For 11 crystals of two elements we calculated the formation energy, density and mean nearest-neighbour distance with PBE, running GPAW, and the results are summarised below. Note on the columns: the mean atomic mass is taken from the formula, not calculated.

```
crystal             formation energy (eV/atom)  density (g/cm³)  mean nearest-neighbour distance (Å)  mean atomic mass (u)
Ta3Sb (Pm-3n)                           −0.100           14.862                                2.726                 166.2
GaAu (Pnma)                             −0.259           11.952                                2.649                 133.3
Cu3Rh (Cu3Au type)                       0.046            9.593                                2.619                  73.4
NbP (WC type)                           −1.039            6.424                                2.545                  61.9
FeSi (P2_13)                            −0.485            6.272                                2.286                  42.0
Ge3C (R3m)                               0.560            5.332                                2.149                  57.5
CdS (P6_3mc)                            −0.660            4.633                                2.561                  72.2
Ba2S3 (I4_1md)                          −1.646            4.125                                2.728                  74.2
MgZn (WC type)                          −0.010            4.015                                2.875                  44.8
TiAl (Pmm2)                             −0.230            3.759                                2.808                  37.4
SiO2 (P3_121)                           −2.689            2.480                                1.636                  20.0
```

Ta3Sb has the highest density in the table (14.862 g/cm³), and SiO2 the lowest density (2.480 g/cm³). Crystals with a higher mean atomic mass tend to have a higher density as well. One exception is Ba2S3, whose mean atomic mass of 74.2 u is higher than the 61.9 u of NbP, whilst its density, 4.125 g/cm³, is lower than 6.424 g/cm³. Ba2S3 has heavier atoms than NbP, but at 29.85 Å³ per atom against 16.01 Å³ they are spread out enough to make it the less dense crystal. PBE typically overestimates volumes slightly, and the densities are correspondingly a little too low.